We consider 6 crystals that contain zirconium. For each of them, minimum optical phonon frequency and maximum zone-centre phonon frequency without LO shift were calculated with PET-OMat-S, using UPET 0.3.1.

\begin{tabular}{lrrr}
\hline
crystal & structure & min. optical phonon at Γ (cm⁻¹) & max. phonon at Γ, no LO shift (cm⁻¹) \\
\hline
SrZrGa4Pd4 & P4mm & 26.31 & 274.13 \\
ZrAlCu2 & Heusler & 134.45 & 252.15 \\
ZrVWC2 & R3m & 108.52 & 643.46 \\
BaZrGa2Pb2 & Amm2 & 29.96 & 174.60 \\
ZrTiH2 & Pmm2 & 62.44 & 1382.98 \\
Zr2HfMoO8 & Pmm2 & 60.04 & 645.53 \\
\hline
\end{tabular}

Look at the column for the minimum optical phonon frequency. Its largest entry, 134.45 cm⁻¹, is that of ZrAlCu2. Its smallest entry, 26.31 cm⁻¹, is that of SrZrGa4Pd4. Does the maximum zone-centre phonon frequency without LO shift follow the minimum optical phonon frequency? For these crystals, no clear pattern emerges.